**Table: volume per atom and density for crystals that contain titanium**

For this entry we calculated the volume per atom and density of 10 crystals that contain titanium, using PBEsol+D3(BJ)+ATM as implemented in GPAW. Unlike the other columns, the mean atomic mass is simply worked out from the formula.

```
crystal             mean atomic mass (u)  volume per atom (Å³)  density (g/cm³)
TiO (WC type)                       31.9                   9.3             5.72
Ti2O (CdI2 type)                    37.2                  11.7             5.31
Ti3Al (P-6m2)                       42.6                  16.0             4.44
BaTiO3 (P4mm)                       46.6                  12.5             6.21
Ti3Sn (Cu3Au type)                  65.6                  16.7             6.51
TiAg (P4/nmm)                       77.9                  16.1             8.06
Ti3Pt (Pm-3n)                       84.7                  15.0             9.38
TiTeSe (P3m1)                       84.8                  21.4             6.57
TiAu (WC type)                     122.4                  16.1            12.63
TiAu (CsCl type)                   122.4                  16.3            12.49
```

- No crystal in the table has a volume per atom above that of TiTeSe (21.4 Å³) or below that of TiO (9.3 Å³).
- Crystals with a larger volume per atom tend to have a higher mean atomic mass as well, though this is a tendency and not a strict rule.
- Take Ti3Sn (volume per atom 16.7 Å³, mean atomic mass 65.6 u) and TiAu (WC type) (volume per atom 16.1 Å³, mean atomic mass 122.4 u). The first has the larger volume per atom, but its mean atomic mass is lower, which goes against the trend.
- TiAg and TiAu (CsCl type) have nearly the same volume per atom, 16.1 Å³ and 16.3 Å³, but clearly different values of the mean atomic mass, 77.9 u and 122.4 u.